Calculated transverse speed of sound, Young's modulus and elastic constant C44 for crystals of four elements

For 9 crystals of four elements, I give the transverse speed of sound, Young's modulus and elastic constant C44 below. These are calculated values, obtained with MACE-MPA-0 as implemented in MACE 0.3.16. Caveat: calculations of this kind say nothing about whether all of these crystals can be made, and some have only been described on paper.

\begin{tabular}{lrrrr}
\hline
crystal & structure & transverse speed of sound (km/s) & Young's modulus (GPa) & C44 (GPa) \\
\hline
Zr2Hf2C3N & R3m & 4.4 & 456.65 & 190.88 \\
Ba2FeBiO6 & Fm-3m & 3.0 & 160.79 & 71.18 \\
Ba2LuTaO6 & P4/mmm & 3.2 & 207.26 & 69.91 \\
Nb2MoCN2 & P-6m2 & 3.6 & 286.26 & 68.49 \\
HfNbV2N4 & P4/mmm & 3.5 & 271.30 & 67.23 \\
Mg3AlGaO6 & R3m & 3.4 & 115.70 & 52.37 \\
BaSrIrO4 & I4mm & 2.5 & 123.75 & 41.67 \\
MgTi4ZnS8 & F-43m & 2.9 & 74.62 & 35.30 \\
PbBiSbO6 & P312 & 2.3 & 95.83 & 33.43 \\
\hline
\end{tabular}

Where the transverse speed of sound is higher, the Young's modulus is usually higher too. Compare Mg3AlGaO6 with Ba2FeBiO6: Mg3AlGaO6 has the higher transverse speed of sound (3.4 km/s versus 3.0 km/s), but a Young's modulus (115.70 GPa) that is lower than that of Ba2FeBiO6 (160.79 GPa). The transverse speed of sound is highest for Zr2Hf2C3N and lowest for PbBiSbO6, at 4.4 km/s and 2.3 km/s respectively. The 3 crystals that contain nitrogen have a mean transverse speed of sound of 3.8 km/s. The others average 2.9 km/s.